# Computed mean nearest-neighbour distance and lattice parameter b for crystals of space group Fmm2 that contain aluminium

The table lists the mean nearest-neighbour distance and lattice parameter b of 11 crystals of space group Fmm2 that contain aluminium, calculated with PBEsol in SIESTA.

| crystal | mean nearest-neighbour distance (Å) | b (Å) |
|---|---|---|
| Al2Ga2Bi3As | 2.5974 | 8.7782 |
| HfTiTaAl9 | 2.7025 | 8.6472 |
| TiTaNbAl9 | 2.6952 | 8.5572 |
| TiTaAl9Mo | 2.6789 | 8.4499 |
| TiTaAl9W | 2.6801 | 8.4335 |
| Al2Ga2BiAs3 | 2.5035 | 8.2995 |
| TiTaAl9Ni | 2.6757 | 8.2256 |
| Sc3AlGa4P8 | 2.4119 | 7.8936 |
| ScAl3Ga4P8 | 2.3872 | 7.8157 |
| Al2NiCu2Rh3 | 2.5641 | 7.3371 |
| Al2Ni3Cu2Rh | 2.5108 | 7.1127 |

Of all entries, the lattice parameter b is largest for Al2Ga2Bi3As, at 8.7782 Å, and smallest for Al2Ni3Cu2Rh, at 7.1127 Å. The table shows a tendency for lattice parameter b and mean nearest-neighbour distance to increase together: where the lattice parameter b is larger, the mean nearest-neighbour distance is mostly larger. The tendency does not hold for Al2Ga2Bi3As compared with TiTaAl9W. Although the lattice parameter b of Al2Ga2Bi3As is larger, 8.7782 Å as opposed to 8.4335 Å, its mean nearest-neighbour distance of 2.5974 Å is smaller than the 2.6801 Å of TiTaAl9W. The 3 crystals that contain nickel have a mean lattice parameter b of 7.5585 Å, compared with 8.3593 Å for the rest.